### Degree of spin polarisation near the Fermi level and density of states near the Fermi level of crystals of four elements, calculated values

This entry collects the degree of spin polarisation near the Fermi level and density of states near the Fermi level of 8 crystals of four elements. The values are results of LAK calculations performed with VASP. These calculations start from structures that had been relaxed with PBEsol. The mean atomic mass given in the table is determined by the composition alone and does not derive from the calculations.

```
crystal             degree of spin polarisation (%)  DOS within 0.2 eV of the Fermi level (states/eV per atom)  mean atomic mass (u)
Ba2TaRuO6 (P4/mmm)                             85.8                                                      0.198                    65
HfCrCN (P4/mmm)                                37.4                                                      0.207                    64
Hf3Co3SiGe2 (P-6)                              35.7                                                      0.346                    98
Hf2CoPt3Si4 (C222)                              9.7                                                      0.418                   111
Cr4AlSnC2 (P-6m2)                               5.8                                                      0.439                    47
MnNiPdPt (Pmmm)                                25.7                                                      0.441                   104
CrW3MoN5 (P3m1)                                20.5                                                      0.465                    77
MnCoPdPt5 (Pmm2)                                7.6                                                      0.586                   149
```

In general, a higher degree of spin polarisation near the Fermi level is accompanied by a lower density of states near the Fermi level, though the relation is not strict. The tendency does not hold for MnNiPdPt and Hf2CoPt3Si4. With a degree of spin polarisation near the Fermi level of 25.7 %, MnNiPdPt lies above Hf2CoPt3Si4 at 9.7 %, yet the density of states near the Fermi level of MnNiPdPt is higher, with 0.441 states/eV per atom against 0.418 states/eV per atom. The highest degree of spin polarisation near the Fermi level in the table belongs to Ba2TaRuO6 (85.8 %). The lowest is that of Cr4AlSnC2 (5.8 %). Of the crystals listed, 3 contain platinum. Their mean degree of spin polarisation near the Fermi level is 14.3 %, compared with 37.0 % for the others.